The table lists the density of states near the Fermi level and net spin moment per atom of 7 crystals that contain nickel, as calculated at the revPBE level with GPAW 26.7.0. All structures had been relaxed previously, using PBE.

```
crystal           DOS within 0.2 eV of the Fermi level (states/eV per atom)  net moment per atom (μB)
Mn2NiAuBi2 (R3m)                                                        0.2                       1.5
FeCoNi2 (F-43m)                                                         1.1                       1.4
Mn2NiAuPb2 (R3m)                                                        0.5                       1.3
CoNiPdRu (Pmmm)                                                         1.2                       1.1
Co2Ni2PtSi3 (Pm)                                                        0.7                       0.2
Mn2NiAuSb2 (R3m)                                                        0.2                       1.5
Co2NiIr (Pmmm)                                                          1.5                       1.0
```

For the 3 entries that contain gold, the density of states near the Fermi level averages 0.3 states/eV per atom. The remaining entries average 1.1 states/eV per atom. A higher density of states near the Fermi level is, in most cases, accompanied by a smaller net spin moment per atom. A departure from this tendency is seen for CoNiPdRu and Co2Ni2PtSi3. Although the density of states near the Fermi level of CoNiPdRu (1.2 states/eV per atom) is higher than that of Co2Ni2PtSi3 (0.7 states/eV per atom), its net spin moment per atom is larger, at 1.1 μB against 0.2 μB.